**Formation energies of crystals of space group Cm**

I calculated the formation energies of 11 crystals of space group Cm with r2SCAN in GPAW, and the results are in the table below. The mean atomic mass needs no calculation of this kind, since it follows from the formula of each crystal.

```
crystal      formation energy (eV/atom)  mean atomic mass (u)
Ga2SbAs                         -0.3083                    84
Al2Ga3Sb4As                     -0.2990                    83
ZrSi2Ge2C                        0.1132                    51
TaNb2Al7Co2                     -0.2308                    56
Zn2TeS                          -0.7185                    73
Si5Ge2Sn2C                       0.1875                    54
Si3Ge2Sn3C4                      0.5173                    53
In6SbAs2P3                      -0.3440                    88
Si2Ge3C7                         0.6673                    30
AlInBSb3                         0.0571                    86
Zr2AlWN4                        -1.0728                    56
```

The lowest formation energy belongs to Zr2AlWN4, at -1.0728 eV/atom. The highest belongs to Si2Ge3C7, at 0.6673 eV/atom. There is a general tendency for the formation energy to fall as the mean atomic mass rises, though not in every case. This does not hold for AlInBSb3 and Zr2AlWN4. Although AlInBSb3 has a higher mean atomic mass, 86 u against 56 u, its formation energy of 0.0571 eV/atom is higher than the -1.0728 eV/atom of Zr2AlWN4. For the 4 crystals that contain germanium, the average formation energy is 0.3713 eV/atom. For all the others it is -0.4166 eV/atom.